**A look at films that contain silicon through their mean nearest-neighbour distance and ionisation energy**

Using the unnamed code and the r2SCAN method, we computed the mean nearest-neighbour distance and ionisation energy for 15 films that contain silicon, and the table gathers them in one place.

| crystal | crystal structure | film | mean nearest-neighbour distance (Å) | ionisation energy (eV) |
|---|---|---|---|---|
| Al4SiC2(11-20) | – | 7 Å, Si at the surface | 2.029 | 4.22 |
| Zn2SiO4(010) | Pbam | 9.4 Å | 1.826 | 5.79 |
| HfSiO4(010) | Cmmm | 6.5 Å | 1.815 | 7.58 |
| TiSi(100) | Pnma | 6.5 Å | 2.435 | 2.96 |
| TiSiC2(11-20) | P3m1 | 8.0 Å | 1.896 | 4.21 |
| CdSiN2(010) | Pna2_1 | 6.7 Å | 1.814 | 5.75 |
| Mg4SiGe(101) | P4/mmm | 10.9 Å | 2.713 | 3.37 |
| Sr3SiO(001) | Pnma | 10.6 Å | 2.636 | 1.90 |
| Ag2SiSe3(100) | Cmc2_1 | 12.0 Å | 2.373 | 5.67 |
| Y2Si2O7(110) | C2/m | 16.3 Å | 1.735 | 6.55 |
| Si5C3(11-20) | P3m1 | 6.3 Å | 1.819 | 4.79 |
| Mg2ZnSi3N6(010) | Cm | 13.8 Å | 1.764 | 4.57 |
| Cd2SiSnP4(100) | I-4 | 11.5 Å | 2.359 | 5.18 |
| Si2N2O(110) | Cmc2_1 | 14.1 Å | 1.652 | 6.92 |
| Si3SnF(100) | – | 13 Å, H-capped, F at the surface | 2.120 | 6.77 |

- Of all the crystals in the table, HfSiO4(010) has the highest ionisation energy, at 7.58 eV, and Sr3SiO(001) has the lowest, at 1.90 eV.
- On the whole, the ionisation energy and the mean nearest-neighbour distance move in opposite directions: where the ionisation energy is higher, the mean nearest-neighbour distance is usually smaller.
- One exception is Si3SnF(100). Its ionisation energy of 6.77 eV is higher than the 4.57 eV of Mg2ZnSi3N6(010), but its mean nearest-neighbour distance, at 2.120 Å, is larger than that of Mg2ZnSi3N6(010), at 1.764 Å.
- A further exception appears with Ag2SiSe3(100) and TiSiC2(11-20). The ionisation energy of Ag2SiSe3(100) is higher, at 5.67 eV compared with 4.21 eV for TiSiC2(11-20), but its mean nearest-neighbour distance, 2.373 Å, is larger than that of TiSiC2(11-20), which is 1.896 Å.
- Although CdSiN2(010) and Ag2SiSe3(100) share almost the same ionisation energy, 5.75 eV and 5.67 eV, the mean nearest-neighbour distance of CdSiN2(010) is 1.814 Å and that of Ag2SiSe3(100) is 2.373 Å.